The table lists the mean nearest-neighbour distance, density and density of states near the Fermi level of 16 crystals of space group Cmmm, calculated with r2SCAN-L in VASP 6.6.1.

```
crystal,mean nearest-neighbour distance (Å),density (g/cm³),DOS within 0.2 eV of the Fermi level (states/eV per atom)
AuPd3,2.819,13.425,1.5
NbW,2.799,13.581,0.7
PdPt3,2.791,18.469,1.9
Pt3Rh,2.785,18.686,1.9
CuPt3,2.745,18.141,0.9
TaRu,2.717,14.690,0.9
VAl,2.643,4.622,0.6
RuW,2.636,15.741,0.5
W2SiGe,2.553,12.857,0.7
AlWSe4,2.486,6.452,0.7
Y3ZrN4,2.361,6.232,0.1
Y3HfN4,2.340,7.637,0.1
Y3TiN4,2.301,5.856,0.2
HfMo2N,2.150,10.911,0.8
ScWO4,1.982,6.925,0.3
AlWO4,1.897,7.616,0.2
```

Averaged over the 3 crystals that contain platinum, the density of states near the Fermi level is 1.6 states/eV per atom, against 0.6 states/eV per atom for the rest. Where the density of states near the Fermi level is higher, the density is mostly higher too. The tendency does not hold for VAl and Y3HfN4: the density of states near the Fermi level of VAl is higher (0.6 states/eV per atom against 0.1 states/eV per atom), but its density, 4.622 g/cm³, is lower than that of Y3HfN4, 7.637 g/cm³.